## Films that contain lithium: electron affinity, minimum direct gap, surface energy and ionisation energy

The table below collects the electron affinity, minimum direct gap, surface energy and ionisation energy of 12 films that contain lithium, all of them calculated with PBEsol in ABINIT 10.8.3.

| crystal | crystal structure | film | electron affinity (eV) | minimum direct gap (eV) | surface energy (J/m²) | ionisation energy (eV) |
|---|---|---|---|---|---|---|
| Li2Te(111) | antifluorite | 11.2 Å | 1.824 | 3.1 | 0.3 | 4.5 |
| LiF(001) | rock salt | 16.0 Å | 0.719 | 7.1 | 0.4 | 7.7 |
| Li2O(111) | antifluorite | 10.6 Å | 0.908 | 3.1 | 0.6 | 4.0 |
| Li2NbBiO6(11-20) | R-3 | 10.4 Å | 6.257 | 1.0 | 1.0 | 7.2 |
| LiAlS2(11-20) | P3m1 | 5.6 Å | 3.504 | 2.9 | 0.4 | 6.3 |
| LiAlO2(11-20) | R-3m | 8.4 Å | 2.325 | 3.5 | 2.2 | 5.9 |
| LiAgF2(10-10) | R-3m | 5.1 Å | 4.484 | 2.3 | 0.4 | 5.7 |
| Li2Se(111) | antifluorite | 3.4 Å | 1.634 | 3.1 | 0.4 | 4.7 |
| LiAuF6(10-10) | R-3 | 4.3 Å | 7.540 | 0.4 | 0.5 | 7.9 |
| Li3N(11-20) | P6/mmm | 12.6 Å | 2.925 | 1.1 | 0.9 | 3.7 |
| LiI(001) | rock salt | 8.9 Å | 1.766 | 4.4 | 0.1 | 6.0 |
| LiBr(10-10) | wurtzite | 3.6 Å | 1.867 | 5.4 | 0.2 | 7.2 |

Comparing the minimum direct gap with the electron affinity, one finds that a larger minimum direct gap goes with a smaller electron affinity in most of the table. A departure from this tendency is seen for LiBr(10-10) and Li2O(111). Of the two, LiBr(10-10) has the larger minimum direct gap, 5.4 eV compared with 3.1 eV, whereas its electron affinity, 1.867 eV, is larger than the 0.908 eV of Li2O(111). The electron affinities range from 0.719 eV for LiF(001) up to 7.540 eV for LiAuF6(10-10).